The table lists the band gaps of 16 crystals of space group I4/mmm, calculated with G0W0@PBE in VASP. Before these calculations, all structures had been relaxed with PBEsol. Mean atomic masses are taken from the formulas, not from the calculations.

| crystal | mean atomic mass (u) | band gap (eV) |
|---|---|---|
| Li3Cl2F | 18 | 9.13 |
| CaC2 | 21 | 2.99 |
| CaO2 | 24 | 5.75 |
| Cu2CN2 | 33 | 0.98 |
| Sc2GaN3 | 34 | 1.35 |
| SrC2 | 37 | 3.36 |
| BaC2 | 54 | 3.27 |
| Na2HgO2 | 56 | 3.46 |
| Sr2HfO4 | 60 | 5.43 |
| K4IBr2Cl | 60 | 6.24 |
| K2HgO2 | 62 | 4.04 |
| Ba2ZnN2 | 74 | 1.04 |
| Rb2SnBr4Cl2 | 76 | 3.51 |
| Ba2PbO4 | 78 | 2.15 |
| Cs2RbI3 | 122 | 6.07 |
| Cs3I2Br | 122 | 6.17 |

No clear link between band gap and mean atomic mass appears in these data. At 9.13 eV, the band gap of Li3Cl2F is the largest in the table. At 0.98 eV, that of Cu2CN2 is the smallest. For the 3 crystals that contain nitrogen, the mean band gap is 1.12 eV. For the rest it is 4.74 eV.